**Distance to the site's neighbours and maximum gap near the Fermi level across point defects in crystals that contain antimony**

I ran rev-vdW-DF2 calculations in VASP 6.6.1 on 11 point defects in crystals that contain antimony, and the table below collects their distance to the site's neighbours and maximum gap near the Fermi level.

```
crystal,crystal structure,defect,mean distance to neighbours (Å),max. gap near the Fermi level (eV)
Sc2GeSb2Se7,P-3m1,14.3% I,3.41,0.530
ScGe2SbTe5,P3m1,5% I,3.18,0.382
BiSbTe2Se,R3m,"Zn-doped, cell of 35 atoms",3.09,0.302
Sb2Te3,R-3m,"Mg-doped, cell of 35 atoms",3.00,0.278
SnBiSbSe4,R3m,"As-doped, cell of 28 atoms",2.98,0.238
Ge2Sb2Te5,P-3m1,5% As,2.88,0.254
BiSb3Se6,R3m,"Mg-doped, cell of 30 atoms",2.80,0.237
YGe2SbTe5,P3m1,5% As,2.77,0.481
SnSb2Te4,R-3m,6.25% P,2.68,0.269
Sb2Se3,Pnma,6.25% Si,2.66,0.250
TlSbO2,P4mm,"12.5% Zn, −2.25% biaxial strain in the (001) plane",2.08,0.957
```

Across this table, knowing the maximum gap near the Fermi level says little about the distance to the site's neighbours. I find the largest maximum gap near the Fermi level for TlSbO2 with 12.5% Zn (0.957 eV) and the smallest for Mg-doped BiSb3Se6 (0.237 eV).